**Maximum gap near the Fermi level and defect formation energy for a set of hydrogen interstitials**

The table lists maximum gap near the Fermi level and defect formation energy for 13 hydrogen interstitials. All values were calculated with PBEsol in VASP 6.6.1.

```
crystal  crystal structure                            defect  max. gap near the Fermi level (eV)  defect formation energy (eV)
MgZn3O4               P3m1  H interstitial, cell of 33 atoms                                1.01                           1.2
Ga4GeO8               C2/m  H interstitial, cell of 27 atoms                                2.19                           1.1
K2SiF6               Fm-3m  H interstitial, cell of 37 atoms                                3.81                           2.5
Si                 diamond  H interstitial, cell of 33 atoms                                0.22                           1.4
ZnS               P4_2/mnm  H interstitial, cell of 33 atoms                                1.29                           2.0
La2SO2               P-3m1  H interstitial, cell of 31 atoms                                2.28                           1.9
MgZn4O5                 Cm  H interstitial, cell of 31 atoms                                0.97                           1.2
Al3GaO6                 Pm  H interstitial, cell of 31 atoms                                3.22                           2.7
NaGaO2                R-3m  H interstitial, cell of 29 atoms                                2.97                           2.6
Hf3TiO8              I-42m  H interstitial, cell of 25 atoms                                3.36                           1.9
SiC            zinc blende  H interstitial, cell of 55 atoms                                1.20                           2.3
Zr3HfO8              I-42m  H interstitial, cell of 25 atoms                                3.79                           2.6
K2NiF4              I4/mmm  H interstitial, cell of 29 atoms                                0.85                           1.6
```

- The defect formation energy is highest for the H interstitial in Al3GaO6 and lowest for the H interstitial in Ga4GeO8, at 2.7 eV and 1.1 eV respectively.
- As a rule, the entries with a larger maximum gap near the Fermi level are also those with a higher defect formation energy.
- The trend does not hold for the H interstitial in Ga4GeO8 and the H interstitial in K2NiF4. Although the maximum gap near the Fermi level of the H interstitial in Ga4GeO8 is larger (2.19 eV versus 0.85 eV), its defect formation energy is lower (1.1 eV versus 1.6 eV).